Listed below are 13 crystals that contain nitrogen together with their band gaps. The values come from r2SCAN0 calculations performed in VASP 6.6.1. The crystal structures used here had previously been relaxed with PBEsol. Unlike the other columns, the mean atomic mass is obtained from the formula rather than from the calculations.

| crystal | structure | mean atomic mass (u) | band gap (eV) |
|---|---|---|---|
| LaY3N4 | Cmmm | 57.71 | 2.0 |
| YScAlN3 | Imm2 | 33.81 | 2.6 |
| ScInN2 | P4/mmm | 46.95 | 2.7 |
| PtN2 | Pa-3 | 74.36 | 3.3 |
| Sc3GaN4 | P-43m | 32.58 | 4.4 |
| ScAl3N4 | Pm-3m | 22.74 | 4.5 |
| TiSiN2O | Cc | 23.99 | 4.8 |
| LiNO2 | Imm2 | 13.24 | 5.0 |
| Ca2CdC3N6 | C2/m | 26.05 | 5.2 |
| GaAlN2 | P3m1 | 31.18 | 5.2 |
| TiSi2GeN4O2 | P1 | 26.47 | 5.3 |
| Si3N4 | Fd-3m | 20.04 | 5.9 |
| ScAl3N4 | Cm | 22.74 | 6.1 |

In general, the mean atomic mass falls as the band gap rises, though not in every case. GaAlN2 and ScAl3N4 (Pm-3m) run counter to this tendency. GaAlN2 has the larger band gap of the two, 5.2 eV against 4.5 eV, but a higher mean atomic mass, 31.18 u against 22.74 u. Of all entries, ScAl3N4 (Cm) shows the largest band gap (6.1 eV). At the other end stands LaY3N4, with 2.0 eV. Splitting the table by whether the crystals contain silicon gives mean band gaps of 5.3 eV for those 3 and 4.1 eV for the rest.